Films that contain silicon: mean nearest-neighbour distance and work function

The mean nearest-neighbour distance and work function shown here for 6 films that contain silicon were not measured but calculated, with PBE as implemented in VASP.

```
crystal          crystal structure                     film  mean nearest-neighbour distance (Å)  work function (eV)
NiSi2(111)                       –  13 Å, Si at the surface                                 2.34                4.56
Ti2CoNiSi2(100)             Pmn2_1                    7.3 Å                                 2.35                4.45
Mn2SiGe(100)                  P2_1                    9.3 Å                                 2.37                4.29
PdPtSi(100)                  I-4m2                    8.2 Å                                 2.44                4.98
ZrHfSi2(010)                Pmc2_1                   10.6 Å                                 2.57                3.86
Ca4Mg6Si5(110)                   –  11 Å, Ca at the surface                                 2.76                2.71
```

The work function ranged from 2.71 eV for Ca4Mg6Si5(110) to 4.98 eV for PdPtSi(100). Crystals with a larger mean nearest-neighbour distance generally had a smaller work function. This did not hold for PdPtSi(100) and Ti2CoNiSi2(100). The mean nearest-neighbour distance of PdPtSi(100), 2.44 Å, exceeded that of Ti2CoNiSi2(100), 2.35 Å, but the work function of PdPtSi(100) was larger, at 4.98 eV against 4.45 eV.